For 7 point defects in crystals that contain lanthanum, the change in volume per atom, gap between filled and empty levels, maximum atomic spin moment and distance to the site's neighbours were calculated with PBE in VASP 6.6.1 and are given in the table.

| crystal | crystal structure | defect | change in volume (%) | gap between filled and empty levels (eV) | max. spin moment of an atom (μB) | mean distance to neighbours (Å) |
|---|---|---|---|---|---|---|
| La2O3 | P-3m1 | Gd-doped, cell of 30 atoms | -1.1 | 3.384 | 6.8 | 2.47 |
| LaFe2BiO6 | R3 | Ni-doped, cell of 30 atoms | -1.4 | 0.000 | 3.7 | 2.05 |
| CaLa2RuO6 | R-3 | Ga-doped, cell of 40 atoms | 0.0 | 0.000 | 1.6 | 2.04 |
| La2AlGaO6 | R-3 | Pb-doped, cell of 40 atoms | 4.8 | 0.224 | 0.3 | 2.26 |
| LaY5O9 | Cm | 20% Sr | 5.2 | 0.017 | 0.3 | 2.59 |
| LaVO4 | I4_1/amd | Zr-doped, cell of 36 atoms | 2.2 | 0.000 | 0.1 | 1.96 |
| LaCeBr6 | P-6 | 16.7% S | -5.5 | 0.378 | 0.0 | 3.37 |

The distance to the site's neighbours mostly increases along with the gap between filled and empty levels. Gd-doped La2O3 does not follow this tendency. Compared with LaY5O9 with 20% Sr, it has the larger gap between filled and empty levels (3.384 eV against 0.017 eV), but the smaller distance to the site's neighbours (2.47 Å against 2.59 Å).